Volume per atom, lattice parameter b and density of crystals of space group Pm that contain sulfur

Here we consider 7 crystals of space group Pm that contain sulfur and report their volume per atom, lattice parameter b and density, which were calculated at the vdW-DF-C09 level with SIESTA. The mean atomic mass listed in the table follows from the formula alone and was not computed.

| crystal | volume per atom (Å³) | b (Å) | mean atomic mass (u) | density (g/cm³) |
|---|---|---|---|---|
| Ta3VS10 | 25.963 | 4.44 | 65 | 4.18 |
| LuVS6 | 18.840 | 3.37 | 52 | 4.61 |
| Ge4Se3S | 22.165 | 3.86 | 70 | 5.24 |
| Sn4Se3S | 25.925 | 4.17 | 93 | 5.96 |
| Bi4SeS3Cl4 | 25.534 | 4.03 | 96 | 6.25 |
| Ga4Tl4Se7S | 27.445 | 3.94 | 105 | 6.36 |
| Pt4Te2Se3S3 | 20.472 | 3.75 | 114 | 9.25 |

On the whole, the volume per atom is larger where the lattice parameter b is larger, although the trend is not strict. Not every pair follows this pattern. Although Sn4Se3S has a larger lattice parameter b than Ga4Tl4Se7S, 4.17 Å versus 3.94 Å, its volume per atom of 25.925 Å³ is smaller than that of Ga4Tl4Se7S, which is 27.445 Å³. The lattice parameter b ranges from 3.37 Å for LuVS6 to 4.44 Å for Ta3VS10.

These results do not establish that each crystal can actually be made. Some of the structures considered exist only on paper.